Young's modulus and Debye temperature of crystals that contain scandium

The table lists Young's modulus and Debye temperature for 16 crystals that contain scandium, calculated with SevenNet-l3i5 in SevenNet.

| crystal | structure | Young's modulus (GPa) | elastic Debye temperature (K) |
|---|---|---|---|
| YSc2N3 | P2/m | 297.7 | 710 |
| Sc2Ti2O7 | Fd-3m | 229.8 | 695 |
| LiScO2 | R-3m | 146.7 | 628 |
| Sc4Al3GaIn2N10 | Cm | 230.9 | 609 |
| Sc3AlN4 | Pm | 153.7 | 578 |
| YSc2In2N5 | Imm2 | 228.8 | 539 |
| Sc2AlIn3N6 | Pm | 203.8 | 511 |
| ScN | zinc blende | 125.0 | 508 |
| ScInO3 | R-3 | 172.6 | 495 |
| ScInO3 | R3c | 170.7 | 492 |
| YScGa4N6 | Cm | 155.6 | 473 |
| ScAl3 | Cu3Au type | 92.8 | 441 |
| ScIn2Cu3O6 | C2/m | 98.1 | 353 |
| ScFeCo | Imma | 92.4 | 322 |
| Sc2V2CuIr | P4/mmm | 81.5 | 262 |
| ScCdGe | P6_3mc | 52.3 | 215 |

Of all the entries, YSc2N3 reaches the highest Young's modulus and ScCdGe the lowest, with 297.7 GPa and 52.3 GPa respectively. On the whole, Young's modulus and Debye temperature rise together in this table: where the Young's modulus is higher, the Debye temperature is mostly higher too. A departure from this pattern is seen for Sc2AlIn3N6 and LiScO2. Their Young's moduli are 203.8 GPa and 146.7 GPa, so Sc2AlIn3N6 has the higher Young's modulus, but the Debye temperatures are 511 K and 628 K, so the Debye temperature of Sc2AlIn3N6 is lower. Here, too, the tendency does not hold. For ScInO3 (R-3), the Young's modulus is higher than for Sc3AlN4 (172.6 GPa and 153.7 GPa), whereas the Debye temperature is lower (495 K and 578 K). The 3 crystals that contain yttrium have a mean Young's modulus of 227.4 GPa, compared with 142.3 GPa for the others.